I ran PBEsol calculations in GPAW 26.7.0 for 9 point defects in crystals that contain germanium. The table gives the resulting maximum shift of a host atom and outward shift of the neighbours for each of them.

| crystal | crystal structure | defect | max. shift of a host atom (Å) | mean outward shift of neighbours (Å) |
|---|---|---|---|---|
| SiGe6Sn | P3m1 | Ge-on-Si antisite, cell of 32 atoms | 0.04 | 0.0 |
| Si3Ge | Cmcm | Si-on-Ge antisite, +2.4% biaxial strain in the (010) plane, cell of 32 atoms | 0.04 | 0.0 |
| Si2GeN4 | P2_1/m | Ge-on-Si antisite (site 1 of 2), cell of 28 atoms | 0.09 | 0.1 |
| SiGe | Cm | Ge vacancy (site 6 of 6), cell of 23 atoms | 0.38 | -0.2 |
| SiGe7 | R3m | Ge vacancy (site 4 of 7), cell of 31 atoms | 0.45 | -0.3 |
| SiGe9 | R3m | Ge vacancy (site 2 of 9), cell of 29 atoms | 0.45 | -0.4 |
| Si7Ge7Sn2 | C2 | Ge vacancy (site 4 of 4), cell of 31 atoms | 1.15 | -0.4 |
| Si3GeC2 | Pmm2 | Si vacancy (site 1 of 4), cell of 23 atoms | 1.89 | 0.0 |
| Si4Ge3Sn | Pmm2 | Ge vacancy (site 1 of 2), cell of 31 atoms | 2.33 | -0.6 |

As a rule, where the outward shift of the neighbours is larger, the maximum shift of a host atom is smaller. There are exceptions, such as the Si vacancy in Si3GeC2 and the Ge vacancy in SiGe7: the Si vacancy in Si3GeC2 has the larger outward shift of the neighbours (0.0 Å against -0.3 Å), yet its maximum shift of a host atom is larger (1.89 Å against 0.45 Å).